## Computed change in volume per atom, substitution energy and distance to the site's neighbours of point defects in crystals that contain indium

Calculations with rVV10, run in the unnamed code, gave the change in volume per atom, substitution energy and distance to the site's neighbours of 10 point defects in crystals that contain indium, which are listed in the table.

```
crystal    crystal structure                      defect  change in volume (%)  substitution energy (eV)  mean distance to neighbours (Å)
Zn2In2S5                 R3m  Br-doped, cell of 36 atoms                 2.168                     0.281                             2.47
InSe                     R3m  Re-doped, cell of 28 atoms                -0.985                     3.732                             2.48
In2SeS                   R3m   P-doped, cell of 32 atoms                -0.057                     1.734                             2.55
Ga3InSe4                P3m1  Sn-doped, cell of 32 atoms                 0.813                     0.900                             2.74
GaIn3Se3S               P3m1  Pb-doped, cell of 32 atoms                 2.371                     1.138                             2.89
InBi3Se6                  Cm  Ge-doped, cell of 30 atoms                -1.371                     0.728                             2.92
InSbS                   C2/m  Te-doped, cell of 36 atoms                 1.730                     0.722                             2.92
In2Te3                  R-3m  Sc-doped, cell of 35 atoms                 0.329                    -1.993                             2.98
In3Te4                  R-3m  Ga-doped, cell of 28 atoms                -1.022                     0.226                             3.05
ScInTe3               Cmc2_1  Lu-doped, cell of 30 atoms                 0.947                    -0.157                             3.06
```

Of the crystals in the table, Pb-doped GaIn3Se3S had the largest change in volume per atom, at 2.371 %, and Ge-doped InBi3Se6 the smallest change in volume per atom, at -1.371 %. Within this set, knowing the change in volume per atom of a crystal said little about its distance to the site's neighbours. Splitting the table gave a mean change in volume per atom of 1.553 % for the 4 crystals that contain sulfur and of -0.215 % for the rest.

We considered neutral defects only, and their energies assumed that atoms were exchanged with the pure elements.